## A comparison of Drude plasma energy and density of states near the Fermi level in crystals of four elements

Calculations with PBEsol in VASP 6.6.1 provided the Drude plasma energy and density of states near the Fermi level of 10 crystals of four elements, which are presented in the following table. It should be kept in mind that such calculations do not show whether every one of these crystals can be synthesised. Some are known only on paper.

```
crystal	structure	Drude plasma energy (eV)	DOS within 0.2 eV of the Fermi level (states/eV per atom)
Hf2TiC2N	P-3m1	5.17	0.18
WMoSiC	P3m1	3.98	0.34
Al3CoNiRh	P3m1	5.15	0.63
TaNbCN	R3m	7.07	0.30
ZrHfTiN3	I4mm	6.99	0.35
InAuPdSb	P3m1	5.94	0.35
Al3NiRhIr	P3m1	5.12	0.53
ZrHfCO	P3m1	3.26	0.24
HfTaNb2C2	P3m1	3.07	0.68
LuAu2B2C	I4/mmm	5.06	0.22
```

Among the crystals in the table, HfTaNb2C2 has the highest density of states near the Fermi level, at 0.68 states/eV per atom, and Hf2TiC2N has the lowest density of states near the Fermi level, at 0.18 states/eV per atom. Taken across the table, density of states near the Fermi level and Drude plasma energy vary without any evident pattern between them. Crystals that contain nitrogen, 3 in number, show a mean density of states near the Fermi level of 0.28 states/eV per atom, while the others show 0.43 states/eV per atom.